# Calculated distance to the site's neighbours, substitution energy and change in volume per atom of zinc-doped crystals that contain phosphorus

Below are distance to the site's neighbours, substitution energy and change in volume per atom of 9 zinc-doped crystals that contain phosphorus, all computed with PET-OMat-S using UPET 0.3.1.

| crystal | crystal structure | defect | mean distance to neighbours (Å) | substitution energy (eV) | change in volume (%) |
|---|---|---|---|---|---|
| Al3Ga3PN5 | P3m1 | Zn-doped, cell of 36 atoms | 2.10 | 2.7 | 0.9 |
| AlGa2As2P | I-4m2 | Zn-doped, cell of 30 atoms | 2.46 | 0.8 | -0.1 |
| GaP | I-4m2 | Zn-doped, +2.4% biaxial strain in the (001) plane, cell of 32 atoms | 2.39 | 0.6 | -0.1 |
| Al2In3As4P | R3m | Zn-doped, cell of 30 atoms | 2.52 | 0.8 | -0.1 |
| Ga4In2As5P | Pmm2 | Zn-doped, cell of 24 atoms | 2.46 | 0.5 | -0.4 |
| ScPO4 | I-4 | Zn-doped, cell of 24 atoms | 1.93 | 7.2 | -1.0 |
| In6AsP5 | C222 | Zn-doped, cell of 24 atoms | 2.44 | 0.4 | -2.0 |
| InBP2 | P-4m2 | Zn-doped, cell of 32 atoms | 2.37 | -0.8 | -2.1 |
| GaIn2P3 | P3m1 | Zn-doped, cell of 24 atoms | 2.39 | 0.3 | -2.1 |

Of all entries, Zn-doped Al2In3As4P has the largest distance to the site's neighbours, at 2.52 Å, and Zn-doped ScPO4 the smallest, at 1.93 Å. Across these crystals, the change in volume per atom says little about the distance to the site's neighbours. Crystals that contain arsenic (4 in all) average 2.47 Å in distance to the site's neighbours, against 2.24 Å for the remaining ones. The defects are neutral, and their energies are for atoms exchanged with the pure elements.